# Germanium-doped crystals, calculated distance to the site's neighbours and substitution energy

The table lists distance to the site's neighbours and substitution energy for 12 germanium-doped crystals. All values were calculated with MACE-MPA-0 in MACE 0.3.16.

\begin{tabular}{lrrrr}
\hline
crystal & crystal structure & defect & mean distance to neighbours (Å) & substitution energy (eV) \\
\hline
Ti2GaAs3 & P-6m2 & Ge-doped, cell of 24 atoms & 2.61 & 0.4 \\
MgAl2InSi2 & Pmn2\_1 & Ge-doped, cell of 24 atoms & 2.86 & -0.2 \\
Nb3In & Pm-3n & Ge-doped, cell of 32 atoms & 2.87 & -1.2 \\
Be2AlGaIr4 & R-3m & Ge-doped, cell of 32 atoms & 2.52 & 1.4 \\
Cu4SbAs & P4mm & Ge-doped, +2.25\% biaxial strain in the (001) plane, cell of 24 atoms & 2.70 & 0.1 \\
W2Mo3Si3 & Ibam & Ge-doped, cell of 32 atoms & 2.60 & 1.2 \\
Al3BN4 & Cmc2\_1 & Ge-doped, cell of 64 atoms & 1.88 & 1.3 \\
ScBO3 & R-3c & Ge-doped, cell of 40 atoms & 1.79 & 3.7 \\
SiC & P6\_3mc & Ge-doped, cell of 32 atoms & 1.97 & 1.4 \\
MgAl2S4 & Pnma & Ge-doped, cell of 28 atoms & 2.27 & 2.5 \\
AlGa3Sb4 & P3m1 & Ge-doped, cell of 32 atoms & 2.50 & 0.5 \\
AlGaW2B2 & Amm2 & Ge-doped, cell of 30 atoms & 2.32 & 1.2 \\
\hline
\end{tabular}

Where the substitution energy is higher, the distance to the site's neighbours is mostly smaller. Compare Ge-doped Be2AlGaIr4 with Ge-doped AlGaW2B2. The substitution energy is 1.4 eV for Ge-doped Be2AlGaIr4 and 1.2 eV for Ge-doped AlGaW2B2. The distance to the site's neighbours is 2.52 Å for Ge-doped Be2AlGaIr4 and 2.32 Å for Ge-doped AlGaW2B2, so Ge-doped Be2AlGaIr4 has the larger distance to the site's neighbours despite its higher substitution energy. Another case is Ge-doped MgAl2S4 compared with Ge-doped Al3BN4. Ge-doped MgAl2S4 has the higher substitution energy of the two, 2.5 eV, while Ge-doped Al3BN4 has 1.3 eV. However, the distance to the site's neighbours of Ge-doped MgAl2S4 is 2.27 Å, which is larger than the value for Ge-doped Al3BN4, 1.88 Å. Averaged over the 3 crystals that contain boron, the substitution energy is 2.1 eV. Over the remaining crystals it is 0.7 eV. All defects are neutral, and their energies refer to atoms exchanged with the pure elements.